## Results for crystals of two elements: density and volume per atom

Listed here are the density and volume per atom of 9 crystals of two elements. Each value was computed with CHGNet 0.3.0+D3(BJ) in the chgnet package.

| crystal | structure | density (g/cm³) | volume per atom (Å³) |
|---|---|---|---|
| KCl | rock salt | 2.010 | 30.8 |
| CaCl2 | fluorite | 2.473 | 24.8 |
| GeO2 | P6_3/mmc | 2.759 | 21.0 |
| GeBr4 | P2_1/c | 3.914 | 33.3 |
| GeO2 | C2/c | 3.918 | 14.8 |
| ZnS | P6_3mc | 4.137 | 19.6 |
| InS | P6_3/mmc | 4.677 | 26.1 |
| PbF4 | C2/c | 7.220 | 13.0 |
| RhSi | P2_13 | 8.516 | 12.8 |

A higher density goes with a smaller volume per atom in most cases here. This does not hold for GeBr4 and CaCl2. GeBr4 has the higher density of the two, 3.914 g/cm³ against 2.473 g/cm³. Its volume per atom of 33.3 Å³ is larger than the 24.8 Å³ of CaCl2. The mean atomic mass of GeBr4 is 78 u. That of CaCl2 is 37 u. This difference makes GeBr4 denser, even with its larger volume per atom. Density is mean atomic mass over volume per atom. Compare GeBr4 and GeO2 (C2/c). Their density is almost equal (3.914 g/cm³ and 3.918 g/cm³), but their volume per atom is not (33.3 Å³ and 14.8 Å³).